# Crystals of the Cu3Au type: longitudinal speed of sound and shear modulus

Using CP2K 2026.2 with PBE, the longitudinal speed of sound and shear modulus were calculated for 9 crystals of the Cu3Au type. The table shows the results.

\begin{tabular}{lrr}
\hline
crystal & longitudinal speed of sound (km/s) & shear modulus (GPa) \\
\hline
LaPd3 & 4.137 & 46.1 \\
Rh3Ge & 5.104 & 57.7 \\
ScZr3 & 4.689 & 32.9 \\
Ti3Ag & 4.694 & 15.9 \\
HfAl3 & 5.427 & 62.4 \\
TiAl3 & 7.654 & 69.5 \\
ZrAl3 & 6.761 & 65.4 \\
Ru3Sb & 5.256 & 65.6 \\
TaRh3 & 5.819 & 153.6 \\
\hline
\end{tabular}

At the top of the range of shear modulus is TaRh3 with 153.6 GPa. At the bottom is Ti3Ag with 15.9 GPa. On the whole, the shear modulus is higher where the longitudinal speed of sound is higher. Compare Ti3Ag with LaPd3. The longitudinal speed of sound of Ti3Ag is higher (4.694 km/s against 4.137 km/s), while its shear modulus is lower (15.9 GPa against 46.1 GPa). For TiAl3 69.5 GPa, ZrAl3 65.4 GPa, HfAl3 62.4 GPa, where a single element moves down its group, the shear modulus falls every time.